# Crystals of space group I-4m2 that contain germanium: calculated Young's modulus, elastic constant C44 and density

For 10 crystals of space group I-4m2 that contain germanium, we calculated the Young's modulus, elastic constant C44 and density using r2SCAN as implemented in the unnamed plane-wave code, and the results are collected here.

```
crystal     Young's modulus (GPa)  C44 (GPa)  density (g/cm³)
PdSiGe                       20.0       1.02            6.724
PdPtGe                      120.3      50.88           12.555
Si2Ge3Sn                    125.8      61.76            4.611
Si4Ge5Sn                    135.7      66.71            4.357
CaCoNiGe2                   142.6      59.81            6.167
ZrGeO4                      159.7      43.26            5.085
Si2Ge3C                     178.8      87.88            4.397
LaNbSiGeO8                  193.5      64.68            5.206
LuNbGe2O8                   233.0      84.59            6.408
LuNbSiGeO8                  253.7      95.90            6.104
```

In this set, the elastic constant C44 spans 1.02 GPa (PdSiGe) to 95.90 GPa (LuNbSiGeO8). Crystals with a higher elastic constant C44 tend to have a higher Young's modulus as well. Si2Ge3Sn and ZrGeO4 go against this trend: Si2Ge3Sn has the higher elastic constant C44 of the two (61.76 GPa against 43.26 GPa), yet its Young's modulus is lower (125.8 GPa against 159.7 GPa). The mean elastic constant C44 comes to 81.72 GPa across the 3 crystals that contain niobium, and to 53.05 GPa across the others.